Calculated defect formation energy, outward shift of the neighbours and maximum shift of a host atom of point defects in crystals that contain arsenic

The following table contains calculated values of defect formation energy, outward shift of the neighbours and maximum shift of a host atom for 9 point defects in crystals that contain arsenic. The calculations were carried out in VASP 6.6.1 with PBE.

\begin{tabular}{lrrrrr}
\hline
crystal & crystal structure & defect & defect formation energy (eV) & mean outward shift of neighbours (Å) & max. shift of a host atom (Å) \\
\hline
Al5As3P2 & R3m & P vacancy (site 1 of 2), cell of 39 atoms & 3.95 & -0.155 & 0.506 \\
Al5AsP4 & R3m & P vacancy (site 1 of 4), cell of 29 atoms & 4.09 & -0.220 & 0.466 \\
AlGa3Sb2As2 & R3m & Sb vacancy (next to 4 Ga), cell of 31 atoms & 2.31 & -0.064 & 0.362 \\
In2SbAs & R-3m & As-on-Sb antisite, cell of 28 atoms & -0.01 & -0.153 & 0.156 \\
SrPd2As2 & P4/nmm & Pd vacancy (5-fold site), cell of 29 atoms & 1.26 & -0.041 & 0.104 \\
Na3Sc3Ag6As4P2 & P321 & Ag-on-As antisite (next to 6 Ag and 3 Na), cell of 36 atoms & 1.09 & 0.049 & 0.083 \\
Ga2AsP & P-4m2 & As-on-P antisite, cell of 32 atoms & 0.13 & 0.070 & 0.070 \\
Li3As & P6/mmm & As vacancy, cell of 31 atoms & 3.74 & 0.041 & 0.063 \\
ScAs & rock salt & Sc vacancy, cell of 31 atoms & 5.06 & -0.010 & 0.029 \\
\hline
\end{tabular}

In general, the outward shift of the neighbours tends to be smaller where the maximum shift of a host atom is larger. This is a tendency, not a strict rule. An exception to this tendency is formed by the Ag-on-As antisite in Na3Sc3Ag6As4P2 and the Sc vacancy in ScAs. The maximum shift of a host atom of the Ag-on-As antisite in Na3Sc3Ag6As4P2 is larger (0.083 Å against 0.029 Å), yet its outward shift of the neighbours (0.049 Å) is larger than that of the Sc vacancy in ScAs (-0.010 Å).

The largest outward shift of the neighbours in the table is found for the As-on-P antisite in Ga2AsP (0.070 Å), and the smallest outward shift of the neighbours for the P vacancy in Al5AsP4 (-0.220 Å). A mean outward shift of the neighbours of -0.146 Å is found for the 3 crystals that contain aluminium, and one of -0.007 Å for all the others. Neutral defects are assumed, and the defect energies are calculated for atoms exchanged with the pure elements.